### Minimum direct gaps of crystals of three elements from calculation

The table lists the minimum direct gaps of 6 crystals of three elements, calculated with HSE06@PBE in GPAW. All structures used here were relaxed beforehand with PBE. No calculation enters the mean atomic mass, which is fixed by the chemical formula.

| crystal | mean atomic mass (u) | minimum direct gap (eV) |
|---|---|---|
| Cd5PbSe6 (P3m1) | 103.59 | 1.518 |
| CdHgS2 (R3m) | 94.28 | 0.976 |
| Ag3HBr2 (P-3m1) | 80.74 | 1.552 |
| Sr2In2O5 (Ima2) | 53.88 | 2.193 |
| SrMoO4 (I4_1/a) | 41.26 | 5.532 |
| YAl3N4 (C2/m) | 28.23 | 3.488 |

The minimum direct gap is largest for SrMoO4 (5.532 eV) and smallest for CdHgS2 (0.976 eV). A higher mean atomic mass is, in most cases, accompanied by a smaller minimum direct gap. Compared with CdHgS2, Cd5PbSe6 has a higher mean atomic mass (103.59 u against 94.28 u) but a larger minimum direct gap (1.518 eV against 0.976 eV), contrary to the trend.